### Calculated Poisson's ratio, minimum optical phonon frequency and elastic constant C44 of crystals of two elements

Each row gives the calculated Poisson's ratio, minimum optical phonon frequency and elastic constant C44 of one of 10 crystals of two elements (MACE-MPA-0, MACE).

```
crystal          Poisson's ratio  min. optical phonon at Γ (cm⁻¹)  C44 (GPa)
GeS2 (I-42d)                0.23                               85         21
SiGe (wurtzite)             0.25                               91         42
Co2Ir (I4/mmm)              0.27                              132        164
Co3Rh (R-3m)                0.28                               89         93
BaF2 (fluorite)             0.32                              163         23
Mg2Pd (P6_222)              0.33                               43         16
Cu5Ag (P4/mmm)              0.35                               75         69
In2S3 (R-3c)                0.37                               57         18
LaIn6 (P4/nbm)              0.38                               17         11
SiPb3 (R3m)                 0.42                               28          4
```

In most pairs of crystals, the one with the higher minimum optical phonon frequency also has the higher elastic constant C44. BaF2 goes against this: its minimum optical phonon frequency is higher than that of Co3Rh (163 cm⁻¹ against 89 cm⁻¹), yet its elastic constant C44 is lower (23 GPa against 93 GPa). At the extremes of minimum optical phonon frequency stand BaF2 with 163 cm⁻¹ and LaIn6 with 17 cm⁻¹.